# Crystals that contain oxygen compared by maximum atomic spin moment, formation energy and volume per atom

The maximum atomic spin moment, formation energy and volume per atom of 8 crystals that contain oxygen were calculated with PBEsol, using VASP, and are collected in the table. The mean atomic mass needs no calculation beyond the formula itself.

| crystal | max. spin moment of an atom (μB) | formation energy (eV/atom) | mean atomic mass (u) | volume per atom (Å³) |
|---|---|---|---|---|
| YScTi2O6 (P2_1/c) | 0.8 | -3.15 | 32.56 | 11.508 |
| LaScMn2O6 (P-3m1) | 3.6 | -2.58 | 38.97 | 12.437 |
| Ga2Cu4O7 (P6_3/mmc) | 0.4 | -0.99 | 38.89 | 10.873 |
| Gd2O3 (P-4m2) | 6.8 | -3.37 | 72.50 | 15.923 |
| TiMn2MoO7 (Cm) | 4.3 | -2.11 | 33.24 | 13.075 |
| EuTiO3 (cubic perovskite) | 6.5 | -3.30 | 49.56 | 11.672 |
| Sr2RuPbO6 (I4/m) | 1.6 | -1.84 | 57.95 | 13.770 |
| YSc2TiO6 (P4/mmm) | 1.1 | -2.62 | 32.27 | 12.396 |

- The maximum atomic spin moment ranges from 0.4 μB for Ga2Cu4O7 to 6.8 μB for Gd2O3.
- There is a general tendency for the maximum atomic spin moment to increase with the volume per atom.
- The tendency does not hold for Sr2RuPbO6 and EuTiO3. Although Sr2RuPbO6 has the larger volume per atom of the two (13.770 Å³, 11.672 Å³), its maximum atomic spin moment of 1.6 μB is smaller than the 6.5 μB of EuTiO3.
- With almost equal volumes per atom, 11.508 Å³ for YScTi2O6 and 11.672 Å³ for EuTiO3, the two still differ clearly in maximum atomic spin moment (0.8 μB, 6.5 μB).